Calculated band gap, mean nearest-neighbour distance and work function of films with (010) faces that contain oxygen

The table lists the band gap, mean nearest-neighbour distance and work function of 9 films with (010) faces that contain oxygen. We calculate all values with PBE in SIESTA 5.4.2.

<table>
<tr><th>crystal</th><th>crystal structure</th><th>film</th><th>band gap (eV)</th><th>mean nearest-neighbour distance (Å)</th><th>work function (eV)</th></tr>
<tr><td>BaSrCuO3(010)</td><td>Imm2</td><td>6.0 Å</td><td>0.00</td><td>2.17</td><td>2.868</td></tr>
<tr><td>Na2PtO2(010)</td><td>Immm</td><td>7.0 Å</td><td>0.00</td><td>2.15</td><td>2.736</td></tr>
<tr><td>Ti2SO(010)</td><td>Imm2</td><td>9.2 Å</td><td>0.00</td><td>2.15</td><td>2.988</td></tr>
<tr><td>Sn2SeO3(010)</td><td>–</td><td>12 Å, Se at the surface</td><td>0.00</td><td>2.14</td><td>4.624</td></tr>
<tr><td>Ta2Se2O3(010)</td><td>–</td><td>13 Å, Se at the surface</td><td>0.00</td><td>2.12</td><td>4.298</td></tr>
<tr><td>PtIrO4(010)</td><td>Cmmm</td><td>12.9 Å</td><td>0.00</td><td>1.98</td><td>6.285</td></tr>
<tr><td>MgZn2CdO4(010)</td><td>Amm2</td><td>12.0 Å</td><td>0.00</td><td>1.98</td><td>4.855</td></tr>
<tr><td>LiTaO3(010)</td><td>Cmcm</td><td>3.8 Å</td><td>0.00</td><td>1.91</td><td>5.384</td></tr>
<tr><td>VO2(010)</td><td>Pnma</td><td>7.7 Å</td><td>0.00</td><td>1.77</td><td>4.710</td></tr>
</table>

The largest mean nearest-neighbour distance belongs to BaSrCuO3(010) (2.17 Å) and the smallest mean nearest-neighbour distance to VO2(010) (1.77 Å). A larger mean nearest-neighbour distance mostly goes with a smaller work function in this set. The trend does not hold for PtIrO4(010) and VO2(010). Although the mean nearest-neighbour distance of PtIrO4(010) is larger (1.98 Å against 1.77 Å), its work function is larger (6.285 eV against 4.710 eV). Ti2SO(010) and Sn2SeO3(010) have nearly the same mean nearest-neighbour distance (2.15 Å and 2.14 Å) but clearly different work function (2.988 eV and 4.624 eV).